# Density, band gap and volume per atom computed for a set of crystals of space group P4mm that contain oxygen

The density, band gap and volume per atom of 13 crystals of space group P4mm that contain oxygen were computed at the PBE level with VASP. The table below collects the results.

| crystal | density (g/cm³) | band gap (eV) | volume per atom (Å³) |
|---|---|---|---|
| BaZrNbPbO6 | 7.2 | 0.00 | 14.40 |
| NaInO2 | 4.7 | 0.00 | 14.98 |
| NiSbO3 | 6.6 | 0.00 | 11.53 |
| Re2WMoO12 | 6.3 | 0.00 | 13.83 |
| BaZrNbSnO6 | 6.2 | 0.00 | 14.36 |
| NaNbAl2O6 | 3.4 | 0.21 | 12.80 |
| HfTi2Sn3O9 | 6.1 | 0.92 | 13.98 |
| NaSc2NbO6 | 3.8 | 1.87 | 13.28 |
| KLuTaAlO6 | 7.2 | 1.89 | 11.96 |
| LiNbO3 | 3.8 | 1.95 | 12.87 |
| KTaAlBiO6 | 7.5 | 2.15 | 12.29 |
| MgTiO3 | 3.1 | 2.92 | 12.94 |
| BaSrZrHfO6 | 6.7 | 3.33 | 14.68 |

A similar volume per atom did not mean a similar band gap: NaNbAl2O6 and LiNbO3 had 12.80 Å³ and 12.87 Å³, yet 0.21 eV and 1.95 eV. No clear relation between volume per atom and band gap was seen in this table.